Fermi velocity, degree of spin polarisation near the Fermi level and net spin moment per atom across crystals that contain iron

This table gives calculated Fermi velocity, degree of spin polarisation near the Fermi level and net spin moment per atom for 10 crystals that contain iron. The calculations used SCAN and were run in VASP 6.6.1. Relaxation of the structures was done separately, with PBEsol.

```
crystal           mean Fermi velocity (×10⁵ m/s)  degree of spin polarisation (%)  net moment per atom (μB)
FeSe (NiAs type)                             3.7                               40                     1.252
Fe2AsBr (R3m)                                1.8                               70                     1.303
FeCoPt2 (R-3m)                               4.1                               60                     1.358
FeCu (WC type)                               4.6                               51                     1.387
FeCoNiPt (Pmmm)                              5.0                               27                     1.501
Fe2NiPt (P2/m)                               3.6                               60                     1.728
Fe2CoNi (P-6m2)                              2.6                               73                     1.942
Fe2CoNi (I-4m2)                              3.7                               60                     1.977
Fe2CoRu (P4/mmm)                             3.2                               18                     2.179
FeCo (R-3m)                                  3.8                               63                     2.219
```

The largest net spin moment per atom belongs to FeCo (2.219 μB), the smallest net spin moment per atom to FeSe (1.252 μB). Sorting by net spin moment per atom leaves the Fermi velocity scattered without a visible pattern. The mean net spin moment per atom is 1.863 μB among the 6 crystals that contain cobalt and 1.417 μB among the others.